Comparing point defects in crystals that contain oxygen by maximum gap near the Fermi level and maximum atomic spin moment

Here the calculated maximum gap near the Fermi level and maximum atomic spin moment are shown for 14 point defects in crystals that contain oxygen. The values come from AM05 calculations carried out in SIESTA. The calculations start from structures that were relaxed earlier with r2SCAN.

<table>
<tr><th>crystal</th><th>crystal structure</th><th>defect</th><th>max. gap near the Fermi level (eV)</th><th>max. spin moment of an atom (μB)</th></tr>
<tr><td>LiNbO3</td><td>R3c</td><td>Li vacancy, cell of 39 atoms</td><td>3.238</td><td>0.117</td></tr>
<tr><td>SrSnO3</td><td>R-3</td><td>In-doped, cell of 30 atoms</td><td>2.664</td><td>0.154</td></tr>
<tr><td>SnSiO4</td><td>C222_1</td><td>Ga-doped, cell of 24 atoms</td><td>3.106</td><td>0.159</td></tr>
<tr><td>Hf2SiGeO8</td><td>I-4</td><td>La-doped, cell of 24 atoms</td><td>4.037</td><td>0.184</td></tr>
<tr><td>CsClO3</td><td>P2_1/m</td><td>12.5% Se</td><td>4.758</td><td>0.248</td></tr>
<tr><td>HfO2</td><td>Pca2_1</td><td>Cu-doped, cell of 24 atoms</td><td>3.686</td><td>0.302</td></tr>
<tr><td>Na2NiO2</td><td>Immm</td><td>Ni vacancy, cell of 34 atoms</td><td>0.620</td><td>0.361</td></tr>
<tr><td>Mg2ZnO3</td><td>P-6m2</td><td>Au-doped, cell of 48 atoms</td><td>0.834</td><td>0.428</td></tr>
<tr><td>MgO</td><td>rock salt</td><td>H interstitial, cell of 33 atoms</td><td>2.317</td><td>0.455</td></tr>
<tr><td>LiTaO3</td><td>R3c</td><td>Ba-doped, cell of 40 atoms</td><td>2.561</td><td>0.551</td></tr>
<tr><td>Li2PNO2</td><td>Cmc2_1</td><td>25% C</td><td>4.379</td><td>0.656</td></tr>
<tr><td>Al2O3</td><td>Pbcn</td><td>Zr-doped, cell of 40 atoms</td><td>5.091</td><td>0.674</td></tr>
<tr><td>HfTiO4</td><td>P-42_1m</td><td>N-doped, cell of 24 atoms</td><td>1.759</td><td>0.700</td></tr>
<tr><td>CaCO3</td><td>R-3c</td><td>N-doped, cell of 40 atoms</td><td>3.814</td><td>0.761</td></tr>
</table>

There is no clear connection here between the maximum atomic spin moment and the maximum gap near the Fermi level. Of the crystals in the table, Zr-doped Al2O3 has the largest maximum gap near the Fermi level, at 5.091 eV, and the Ni vacancy in Na2NiO2 has the smallest, at 0.620 eV.